# Shear modulus, formation energy and bulk modulus of crystals that contain titanium

We ran SevenNet-0 calculations in SevenNet on 8 crystals that contain titanium, and what you see in the table are the resulting shear modulus, formation energy and bulk modulus.

| crystal | shear modulus (GPa) | formation energy (eV/atom) | bulk modulus (GPa) |
|---|---|---|---|
| TiSiO4 (Pmn2_1) | 131.18 | −2.8082 | 244.0 |
| Ba4Zr2TiNbO12 (I4/mmm) | 82.33 | −3.1172 | 148.7 |
| ZrTiSi2 (Pmn2_1) | 63.28 | −0.8566 | 137.9 |
| Ti2TaNbCo12 (I4/mmm) | 58.63 | −0.2534 | 194.6 |
| HfTiSiGe (Pm) | 53.43 | −0.7229 | 132.9 |
| MgTi2Se2S2 (C2/m) | 31.23 | −1.2997 | 61.4 |
| Ti2CuAg (P3m1) | 17.05 | −0.0231 | 109.0 |
| KTiSn2O6 (Amm2) | 14.12 | −1.9100 | 51.1 |

A crystal with a higher bulk modulus here usually also has a higher shear modulus, though it isn't a strict rule. Not every crystal fits, though. Ti2TaNbCo12 has a bulk modulus of 194.6 GPa against 148.7 GPa for Ba4Zr2TiNbO12, but its shear modulus, at 58.63 GPa, is lower than the 82.33 GPa of Ba4Zr2TiNbO12. The 3 crystals that contain silicon have a mean shear modulus of 82.63 GPa, and the rest have one of 40.67 GPa.